# Computed elastic constant C12, shear modulus and volume per atom for crystals that contain platinum

For 9 crystals that contain platinum, the elastic constant C12, shear modulus and volume per atom were calculated with EAM in LAMMPS. The results are given in the following table.

| crystal | structure | C12 (GPa) | shear modulus (GPa) | volume per atom (Å³) |
|---|---|---|---|---|
| Co3Ni2Pt | I4_1/amd | 167 | 63 | 11.426 |
| TiAgPt2 | P4/mmm | 159 | 44 | 15.752 |
| FeCo3Ni3Pt | P4mm | 153 | 61 | 11.339 |
| CoNiPt | I4mm | 139 | 56 | 12.024 |
| Cu2AgPt | I-4m2 | 124 | 42 | 13.578 |
| Cu7Ag2Pt3 | P-4m2 | 123 | 40 | 12.996 |
| CoNi2Cu2Pt | P3m1 | 120 | 57 | 11.801 |
| Fe6AgPt | P4/mmm | 103 | 29 | 12.768 |
| AlCu3Pt | R3m | 91 | 30 | 13.152 |

The highest elastic constant C12 in the table belongs to Co3Ni2Pt (167 GPa). The lowest belongs to AlCu3Pt (91 GPa). The data indicate that elastic constant C12 and shear modulus tend to increase together. A higher elastic constant C12 is mostly accompanied by a higher shear modulus.

One exception is TiAgPt2, compared with CoNi2Cu2Pt. Although the elastic constant C12 of TiAgPt2 is higher (159 GPa against 120 GPa), its shear modulus (44 GPa) is lower than that of CoNi2Cu2Pt (57 GPa). The 4 crystals that contain copper have a mean elastic constant C12 of 114 GPa, compared with 144 GPa for the remaining crystals.